Crystals with the fcc structure and their calculated longitudinal speed of sound, Drude plasma energy and product of resistivity and mean free path

The table below lists 8 crystals with the fcc structure with their longitudinal speed of sound, Drude plasma energy and product of resistivity and mean free path. All of these values come from r2SCAN+rVV10 calculations run in VASP.

```
crystal  longitudinal speed of sound (km/s)  Drude plasma energy (eV)  resistivity × mean free path (×10⁻¹⁶ Ω m²)
Au                                      3.2                       9.2                                       8.460
Al                                      7.3                      12.3                                       5.374
Ni                                      6.3                       7.8                                       4.393
Pd                                      4.6                       7.4                                       4.390
Ir                                      5.6                      10.7                                       3.735
Pt                                      4.1                       8.9                                       3.566
Ru                                      7.1                      10.8                                       3.506
Rh                                      6.4                      10.3                                       3.235
```

- As a rough pattern, crystals with a higher longitudinal speed of sound also tend to have a higher Drude plasma energy, though not every pair follows it.
- Ni and Au go against the trend. Ni has the higher longitudinal speed of sound of the two (6.3 km/s versus 3.2 km/s), but its Drude plasma energy of 7.8 eV is lower than the 9.2 eV we get for Au.
- Ni (6.3 km/s) and Rh (6.4 km/s) are close in longitudinal speed of sound. In Drude plasma energy they are clearly apart, at 7.8 eV and 10.3 eV.